**Density, lattice parameter a and formation energy for a set of crystals of space group P-4m2**

Listed below are 9 crystals of space group P-4m2 with their density, lattice parameter a and formation energy. These are calculated values, obtained with vdW-DF-C09 in SIESTA.

```
crystal	density (g/cm³)	a (Å)	formation energy (eV/atom)
Ni3Pt3Sn2	14.2	3.871	-0.289
CsKCdSe2	4.2	4.943	-0.758
CsKZnSe2	4.1	4.813	-0.670
In3AuSb2Te2	6.2	4.628	-0.035
CsKMgSe2	3.5	4.849	-1.006
Ni3Pt3As2	13.9	3.767	-0.013
In3AgSb2Te2	5.7	4.619	-0.086
Ni3Pt3P2	13.3	3.651	-0.105
Ni3Pt3Pb2	15.8	3.942	0.063
```

Crystals with a larger lattice parameter a tend, on the whole, to have a lower density. An exception can be seen in Ni3Pt3Pb2, whose lattice parameter a (3.942 Å) is larger than that of Ni3Pt3P2 (3.651 Å), while its density (15.8 g/cm³) is higher than that of Ni3Pt3P2 (13.3 g/cm³).